Using VASP with PBE, band gap and lattice parameter a were calculated for 11 crystals of the ReO3 type. The table gives the results. Mean atomic masses come from the formulas, not from the calculations.

| crystal | band gap (eV) | mean atomic mass (u) | a (Å) |
|---|---|---|---|
| AlCl3 | 0.6 | 33.33 | 4.687 |
| InH3 | 0.0 | 29.46 | 3.861 |
| MoO3 | 0.0 | 35.99 | 3.819 |
| WS3 | 0.0 | 70.00 | 4.683 |
| ReO3 | 0.0 | 58.55 | 3.794 |
| TiF3 | 0.0 | 26.22 | 3.949 |
| TcO3 | 0.0 | 36.25 | 3.753 |
| WSe3 | 0.0 | 105.19 | 4.945 |
| BiCl3 | 1.3 | 78.83 | 5.431 |
| FeCl3 | 0.7 | 40.55 | 4.750 |
| OsO3 | 0.0 | 59.56 | 3.775 |

The lattice parameter a ranges from 3.753 Å for TcO3 to 5.431 Å for BiCl3. A larger band gap tends to come with a larger lattice parameter a in this set. Not every pair fits. AlCl3 has 0.6 eV for the band gap and WSe3 has 0.0 eV, but the lattice parameter a of AlCl3 (4.687 Å) is smaller than that of WSe3 (4.945 Å). Averaged over the 3 crystals that contain chlorine, the lattice parameter a is 4.956 Å, against 4.072 Å for the rest.